Crystals of the CsCl type compared by density of states near the Fermi level, product of resistivity and mean free path and Drude plasma energy

The following values of the density of states near the Fermi level, product of resistivity and mean free path and Drude plasma energy refer to 9 crystals of the CsCl type and were obtained from LDA calculations performed with Elk. All structures used here were previously relaxed with PBEsol. No calculation enters the mean atomic mass, which is determined by the formula of each crystal.

| crystal | mean atomic mass (u) | DOS within 0.2 eV of the Fermi level (states/eV per atom) | resistivity × mean free path (×10⁻¹⁶ Ω m²) | Drude plasma energy (eV) |
|---|---|---|---|---|
| NbV | 71.92 | 1.8 | 3.613 | 8.480 |
| TiRu | 74.47 | 0.3 | 14.134 | 5.036 |
| AlCo | 42.96 | 0.4 | 16.658 | 4.082 |
| ZnCu | 64.46 | 0.2 | 7.064 | 9.778 |
| AlNi | 42.84 | 0.4 | 7.146 | 7.338 |
| VCr | 51.47 | 0.8 | 5.606 | 7.564 |
| AlRh | 64.95 | 0.3 | 16.810 | 4.951 |
| HfRu | 139.78 | 0.3 | 20.382 | 4.503 |
| AlRu | 64.03 | 0.8 | 5.536 | 7.869 |

Taken as a whole, the data suggest that a larger product of resistivity and mean free path is usually accompanied by a lower Drude plasma energy. The tendency does not hold for ZnCu and AlRu. With a product of resistivity and mean free path of 7.064 ×10⁻¹⁶ Ω m², ZnCu exceeds AlRu (5.536 ×10⁻¹⁶ Ω m²) in this respect, but its Drude plasma energy of 9.778 eV is higher than that of AlRu, which is 7.869 eV. Among the crystals listed, ZnCu has the highest Drude plasma energy, at 9.778 eV, and AlCo the lowest, at 4.082 eV. A similar product of resistivity and mean free path does not imply a similar Drude plasma energy: ZnCu and AlNi, at 7.064 ×10⁻¹⁶ Ω m² and 7.146 ×10⁻¹⁶ Ω m², have Drude plasma energy values of 9.778 eV and 7.338 eV.